Results for crystals that contain manganese: maximum atomic spin moment and density of states at the Fermi level

This table gives the maximum atomic spin moment and density of states at the Fermi level for 10 crystals that contain manganese. The values come from calculations with PBEsol, done in VASP. The structures used here come from an earlier relaxation with PBE. The mean atomic mass is not a result of the calculations. It follows from the formula.

```
crystal     structure  mean atomic mass (u)  max. spin moment of an atom (μB)  DOS at the Fermi level (states/eV per atom)
MnB              Cmcm                 32.87                             1.809                                          0.5
BaCaMn2O6      P4/mmm                 38.33                             2.654                                          0.3
MnS         NiAs type                 43.50                             3.894                                          0.0
Mn3CoNi2P3       Amm2                 48.23                             2.606                                          0.5
Mn2AlGa          Pmmm                 51.65                             2.444                                          0.5
Mn5Al2Ga3        C2/m                 53.78                             2.498                                          0.5
Mn2NiSn          Ama2                 71.82                             2.769                                          0.8
MnW              Cmmm                119.39                             1.566                                          0.8
MnW              R-3m                119.39                             1.569                                          1.2
BaMnPbSb         Imm2                130.31                             3.733                                          0.7
```

The table shows a link between the two properties. A higher mean atomic mass mostly comes with a higher density of states at the Fermi level. The tendency fails for MnS and MnB. Of the two, MnS has the higher mean atomic mass, with 43.50 u against 32.87 u. But the density of states at the Fermi level of MnS is lower: 0.0 states/eV per atom against 0.5 states/eV per atom. The density of states at the Fermi level of MnW (R-3m) is 1.2 states/eV per atom, the highest in the table. The density of states at the Fermi level of MnS is 0.0 states/eV per atom, the lowest.